Results for crystals that contain hafnium: densities of states near the Fermi level

This page collects calculated densities of states near the Fermi level for 12 crystals that contain hafnium. The calculations used vdW-DF as implemented in SIESTA 5.4.2. The crystal structures were relaxed beforehand with PBEsol. Only the mean atomic mass is not a calculated value. It is derived from the formula.

```
crystal	structure	mean atomic mass (u)	DOS within 0.2 eV of the Fermi level (states/eV per atom)
La2HfCoO6	P4/mmm	61	0.136
Zr2Hf3C4N	R3m	78	0.157
Zr4HfN5	Immm	61	0.299
HfTi2N3	P-3m1	53	0.352
Zr2Hf3B4N	R3m	78	0.362
HfGe2	Cmcm	108	0.245
Zr2Hf3Si4N	R3m	84	0.434
Zr2Hf3NO4	R3m	80	0.434
HfTiNbN3	Imm2	60	0.371
HfNiSi2	Pmn2_1	73	0.271
HfSi2	Cmcm	78	0.221
Hf2Ti2TaN5	Imm2	70	0.422
```

La2HfCoO6 and HfTiNbN3 are almost equal in mean atomic mass, 61 u and 60 u, while the density of states near the Fermi level is 0.136 states/eV per atom for La2HfCoO6 and 0.371 states/eV per atom for HfTiNbN3. No clear trend connects the mean atomic mass with the density of states near the Fermi level here. The mean density of states near the Fermi level is 0.354 states/eV per atom for the 8 crystals that contain nitrogen and 0.218 states/eV per atom for all others.